Calculated change in volume per atom, substitution energy and distance to the site's neighbours for indium-doped crystals

Below, the change in volume per atom, substitution energy and distance to the site's neighbours are listed for 14 indium-doped crystals. These values were obtained from calculations with PBEsol in VASP 6.6.1.

| crystal | crystal structure | defect | change in volume (%) | substitution energy (eV) | mean distance to neighbours (Å) |
|---|---|---|---|---|---|
| Li2SiO3 | Cmc2_1 | In-doped, cell of 36 atoms | 3.9 | 7.378 | 2.04 |
| BaSnF6 | R-3 | In-doped, cell of 32 atoms | 1.1 | 3.930 | 2.06 |
| LiCd5O3F5 | R3m | In-doped, cell of 28 atoms | −0.7 | −0.951 | 2.09 |
| Mg2Pt3O8 | R-3m | In-doped, cell of 26 atoms | 2.3 | 3.098 | 2.24 |
| SiSnC | P3m1 | In-doped, cell of 24 atoms | −0.2 | 0.197 | 2.24 |
| Si4GeSn2C5 | Pm | In-doped, cell of 24 atoms | −0.2 | −0.100 | 2.34 |
| Si6GeSn | P-42m | In-doped, cell of 32 atoms | −0.1 | 0.685 | 2.51 |
| TiS2 | I4_1/amd | In-doped, cell of 24 atoms | 3.7 | 3.668 | 2.59 |
| Cs2PtBr6 | Fm-3m | In-doped, cell of 36 atoms | −0.1 | −1.013 | 2.69 |
| MgZnSe2 | I-42d | In-doped, cell of 32 atoms | 1.7 | 2.283 | 2.72 |
| ZnAl4Pd | R-3m | In-doped, cell of 24 atoms | 3.2 | 0.704 | 2.76 |
| Cd4TeSe3 | P3m1 | In-doped, cell of 32 atoms | 1.1 | 0.688 | 2.77 |
| BaSi2 | Pnma | In-doped, cell of 24 atoms | 0.9 | 0.674 | 2.80 |
| Zr10Sn7 | P-31m | In-doped, cell of 34 atoms | −0.1 | 0.929 | 2.82 |

A tendency can be seen for the substitution energy to be higher where the change in volume per atom is larger. An exception is seen with In-doped ZnAl4Pd and In-doped BaSnF6: In-doped ZnAl4Pd has the larger change in volume per atom (3.2 % against 1.1 %), yet its substitution energy (0.704 eV) is lower than that of In-doped BaSnF6 (3.930 eV). The 3 crystals that contain oxygen have a mean substitution energy of 3.175 eV, and the others one of 1.150 eV. Of all crystals listed, In-doped Li2SiO3 has the highest substitution energy, at 7.378 eV, and In-doped Cs2PtBr6 the lowest, at −1.013 eV. Neutral defects were assumed throughout, with energies referred to exchange of atoms with the pure elements.